# Calculated electronic permittivity and band gap of crystals that contain gallium

The table that follows gathers 7 crystals that contain gallium together with their electronic permittivity and band gap. The values are not measured but calculated, with EV93 as implemented in VASP. Before these calculations, I relaxed the structures with a different method, r2SCAN. The mean atomic mass is derived from the formula of each crystal and not from the calculations.

```json
[
  {"crystal": "AlGaCu2S4", "structure": "I-4", "electronic relative permittivity": 6.672, "mean atomic mass (u)": 44.0, "band gap (eV)": 1.698},
  {"crystal": "MgGa2Se4", "structure": "I-42m", "electronic relative permittivity": 5.877, "mean atomic mass (u)": 68.5, "band gap (eV)": 1.782},
  {"crystal": "MgGa2O4", "structure": "R3m", "electronic relative permittivity": 3.596, "mean atomic mass (u)": 32.5, "band gap (eV)": 3.028},
  {"crystal": "Mg2AlGa3O8", "structure": "Cm", "electronic relative permittivity": 3.449, "mean atomic mass (u)": 29.5, "band gap (eV)": 3.318},
  {"crystal": "MgAlGaO4", "structure": "Cm", "electronic relative permittivity": 3.306, "mean atomic mass (u)": 26.4, "band gap (eV)": 3.635},
  {"crystal": "LiGaS2", "structure": "I-42d", "electronic relative permittivity": 4.455, "mean atomic mass (u)": 35.2, "band gap (eV)": 3.713},
  {"crystal": "Mg2Al3GaO8", "structure": "Cm", "electronic relative permittivity": 3.140, "mean atomic mass (u)": 23.4, "band gap (eV)": 4.509}
]
```

Looking down the table, I see that the crystals with a higher electronic permittivity mostly show a higher mean atomic mass too. Consider AlGaCu2S4 and MgGa2Se4. The electronic permittivity is 6.672 for AlGaCu2S4 and 5.877 for MgGa2Se4, so AlGaCu2S4 has the higher electronic permittivity. Its mean atomic mass, however, is lower: 44.0 u, as against 68.5 u. Among the crystals that contain oxygen, of which there are 4, the electronic permittivity averages 3.373, while among the rest it averages 5.668. Whether all of these crystals can be synthesised is not something these calculations reveal, and some of them exist only on paper.